Below are maximum gap near the Fermi level, maximum atomic spin moment and defect formation energy for 9 point defects in crystals that contain oxygen. The values come from PBE calculations run in Quantum ESPRESSO.

```
crystal    crystal structure                                                                 defect  max. gap near the Fermi level (eV)  max. spin moment of an atom (μB)  defect formation energy (eV)
BaZrO3                P4/mmm  Ba vacancy, +1.5% biaxial strain in the (001) plane, cell of 29 atoms                                 3.2                             0.148                           8.3
MgZnO2                  Cmmm                                           Zn vacancy, cell of 31 atoms                                 2.1                             0.333                           5.7
ZnAl2O4               spinel                                           Al vacancy, cell of 27 atoms                                 3.2                             0.386                          11.3
ZnIn2O4               spinel                                           In vacancy, cell of 27 atoms                                 0.9                             0.401                           7.7
SiO2                      C2                             Si vacancy (site 3 of 4), cell of 23 atoms                                 3.2                             0.538                          14.1
SnO2                I4_1/amd                                           Sn vacancy, cell of 29 atoms                                 1.1                             0.586                           6.8
ZrHfSi2O8              I-4m2                             Si vacancy (site 1 of 2), cell of 35 atoms                                 3.7                             0.782                          14.7
TaAsO5                P4/nmm                                           Ta vacancy, cell of 27 atoms                                 3.0                             1.221                          18.4
TaNbO5                  Pmm2                                       O interstitial, cell of 29 atoms                                 1.1                             1.374                           3.2
```

- 18.4 eV for the Ta vacancy in TaAsO5 is the highest defect formation energy listed. The lowest is 3.2 eV, for the O interstitial in TaNbO5.
- The table shows a tendency: a larger maximum gap near the Fermi level goes mostly with a higher defect formation energy.
- The Ba vacancy in BaZrO3 and the Ta vacancy in TaAsO5 go against this. The Ba vacancy in BaZrO3 has the larger maximum gap near the Fermi level (3.2 eV against 3.0 eV), yet its defect formation energy is lower: 8.3 eV against 18.4 eV.

All defects here are neutral, and atoms are exchanged with the pure elements.